## Mean nearest-neighbour distance, density and maximum zone-centre phonon frequency without LO shift for a set of crystals that contain hafnium

Using VASP with PBE, I obtained mean nearest-neighbour distance, density and maximum zone-centre phonon frequency without LO shift for 10 crystals that contain hafnium. These are listed in the table. The mean atomic mass is not a result of the calculations. It follows directly from the formula.

| crystal | structure | mean nearest-neighbour distance (Å) | density (g/cm³) | max. phonon at Γ, no LO shift (cm⁻¹) | mean atomic mass (u) |
|---|---|---|---|---|---|
| HfIn | CsCl type | 3.060 | 11.0 | 139.98 | 146.66 |
| HfOs | CsCl type | 2.818 | 17.8 | 149.91 | 184.36 |
| HfCr2 | cubic Laves | 2.649 | 10.6 | 347.06 | 94.16 |
| HfS2 | Fd-3m | 2.554 | 5.8 | 323.59 | 80.87 |
| HfGeN2 | R-3m | 2.284 | 9.0 | 555.35 | 69.78 |
| Ba2ZrHfO6 | Fm-3m | 2.278 | 7.1 | 780.42 | 64.04 |
| HfTaO4 | P-4m2 | 2.062 | 10.7 | 650.34 | 70.57 |
| HfTiPb2O6 | P4mm | 2.053 | 8.8 | 746.69 | 73.68 |
| HfNiF6 | Fm-3m | 2.005 | 4.5 | 658.97 | 43.90 |
| HfSi5C6 | P3m1 | 1.921 | 4.8 | 887.60 | 32.58 |

I find the largest mean nearest-neighbour distance for HfIn (3.060 Å) and the smallest for HfSi5C6 (1.921 Å). Sorting by maximum zone-centre phonon frequency without LO shift shows a tendency: the crystals with a higher maximum zone-centre phonon frequency without LO shift mostly have a smaller mean nearest-neighbour distance. This does not hold for Ba2ZrHfO6 and HfNiF6. Although Ba2ZrHfO6 has the higher maximum zone-centre phonon frequency without LO shift (780.42 cm⁻¹ against 658.97 cm⁻¹), its mean nearest-neighbour distance of 2.278 Å is larger than that of HfNiF6, 2.005 Å.